For this part of the report we calculated the mean nearest-neighbour distance and density of 11 crystals that contain hafnium using SevenNet-0+D3(BJ) in SevenNet 0.13.0, and the results are collected in the table. Only the mean atomic mass is not a calculated result here. It follows from the formula alone.

```json
[
  {"crystal": "HfWO5 (I4mm)", "mean nearest-neighbour distance (Å)": 1.8881, "density (g/cm³)": 5.4, "mean atomic mass (u)": 63},
  {"crystal": "Hf2SiSnO8 (Immm)", "mean nearest-neighbour distance (Å)": 1.9128, "density (g/cm³)": 7.7, "mean atomic mass (u)": 53},
  {"crystal": "ZrHfO4 (I4_1/a)", "mean nearest-neighbour distance (Å)": 2.0607, "density (g/cm³)": 8.2, "mean atomic mass (u)": 56},
  {"crystal": "ZrHfO4 (Cmmm)", "mean nearest-neighbour distance (Å)": 2.0926, "density (g/cm³)": 7.2, "mean atomic mass (u)": 56},
  {"crystal": "CaHf2PbO6 (Pmm2)", "mean nearest-neighbour distance (Å)": 2.1163, "density (g/cm³)": 8.3, "mean atomic mass (u)": 70},
  {"crystal": "SrHfO3 (cubic perovskite)", "mean nearest-neighbour distance (Å)": 2.2307, "density (g/cm³)": 7.5, "mean atomic mass (u)": 63},
  {"crystal": "ZrHfS4 (P2/m)", "mean nearest-neighbour distance (Å)": 2.5395, "density (g/cm³)": 5.1, "mean atomic mass (u)": 66},
  {"crystal": "Hf3Se2S4 (P-3m1)", "mean nearest-neighbour distance (Å)": 2.5651, "density (g/cm³)": 6.8, "mean atomic mass (u)": 91},
  {"crystal": "Ba2HfS4 (I4/mmm)", "mean nearest-neighbour distance (Å)": 2.6688, "density (g/cm³)": 5.1, "mean atomic mass (u)": 83},
  {"crystal": "ZrHf3Se8 (C2/m)", "mean nearest-neighbour distance (Å)": 2.6711, "density (g/cm³)": 7.2, "mean atomic mass (u)": 105},
  {"crystal": "CaHfBr6 (Pmma)", "mean nearest-neighbour distance (Å)": 2.8049, "density (g/cm³)": 5.3, "mean atomic mass (u)": 87}
]
```

Looking at the mean nearest-neighbour distance, the two ends are CaHfBr6 (2.8049 Å) and HfWO5 (1.8881 Å). When we compare the mean nearest-neighbour distance with the mean atomic mass, we see that a larger mean nearest-neighbour distance usually comes with a higher mean atomic mass. One case that goes against this is ZrHfO4 (I4_1/a) compared with HfWO5. With a mean nearest-neighbour distance of 2.0607 Å against 1.8881 Å, ZrHfO4 (I4_1/a) has the larger mean nearest-neighbour distance, but its mean atomic mass of 56 u is lower than the 63 u of HfWO5. The mean nearest-neighbour distance is almost the same for Ba2HfS4 (2.6688 Å) and ZrHf3Se8 (2.6711 Å), while the mean atomic mass differs clearly: 83 u against 105 u.